**Volume per atom and formation energy of crystals of space group P-6m2 that contain nitrogen**

To get a feel for how such data can be read, we start from a table of 9 crystals of space group P-6m2 that contain nitrogen. Their volume per atom and formation energy were calculated with PET-OMAD-S in UPET.

```
crystal    volume per atom (Å³)  formation energy (eV/atom)
AlGaAsN                    16.7                       0.227
K10IN3                     36.0                       0.171
K10BrN3                    35.6                       0.159
Re3N                       12.1                      -0.132
HfRuN2                     10.6                      -0.339
AlWN2                       9.5                      -0.571
Ta2Nb2CN3                  10.8                      -0.983
Ti2CN                      11.4                      -1.242
Nb2VN3                     10.0                      -1.320
```

There is a clear trend between the volume per atom and the formation energy. On the whole, the crystals with a larger volume per atom also show a higher formation energy. An exception can be found in Ti2CN and HfRuN2. With 11.4 Å³, Ti2CN has a larger volume per atom than HfRuN2 with 10.6 Å³, yet its formation energy (-1.242 eV/atom) is lower than the formation energy of HfRuN2 (-0.339 eV/atom). A similar volume per atom does not guarantee a similar formation energy, as HfRuN2 and Ta2Nb2CN3 show. With 10.6 Å³ and 10.8 Å³, their volume per atom hardly differs, but the formation energy is -0.339 eV/atom and -0.983 eV/atom respectively. Of all the crystals listed, AlGaAsN has the highest formation energy (0.227 eV/atom) and Nb2VN3 the lowest (-1.320 eV/atom).